**Overview of substitution energy and change in volume per atom in point defects in crystals that contain sulfur**

Each of the 12 point defects in crystals that contain sulfur in the table was calculated with PET-OMat-S in UPET, and the columns give the resulting substitution energy and change in volume per atom.

```
crystal	crystal structure	defect	substitution energy (eV)	change in volume (%)
Cd4Se3S	P-43m	Al-doped, cell of 32 atoms	-0.36	-1.135
MnGa2S4	I-4	Pb-doped, cell of 35 atoms	1.63	3.354
Zn3CdSO3	Pm	Ga-doped, +1.5% biaxial strain in the (001) plane, cell of 32 atoms	-0.66	-1.688
Na3AsS4	I-43m	Ge-doped, cell of 32 atoms	-0.07	-0.114
CuAsS	Pnma	Br-doped, cell of 24 atoms	0.65	3.003
Zn5SeS4	Cm	Au-doped, cell of 30 atoms	2.32	1.121
ZnCdHgS3	P3m1	Mn-doped, +2% biaxial strain in the (0001) plane, cell of 24 atoms	0.30	0.130
CoNi2S4	spinel	Bi-doped, cell of 28 atoms	2.29	8.870
Na3AuS2	R-3c	Zn-doped, cell of 24 atoms	0.93	0.708
ZnHgS2	R3m	Cu-doped, cell of 28 atoms	1.43	-0.927
BeCd3S4	P-43m	Se-doped, cell of 32 atoms	0.19	0.925
Cd4TeS3	P3m1	As-doped, cell of 32 atoms	1.59	0.576
```

In this table, substitution energy and change in volume per atom tend to rise together. Cu-doped ZnHgS2 has a higher substitution energy than Se-doped BeCd3S4 (1.43 eV against 0.19 eV), yet its change in volume per atom is smaller: -0.927 % against 0.925 %. Of all entries, Bi-doped CoNi2S4 has the largest change in volume per atom, 8.870 %, and Ga-doped Zn3CdSO3 the smallest, -1.688 %.

Defect energies are for neutral defects, with atoms exchanged with the pure elements.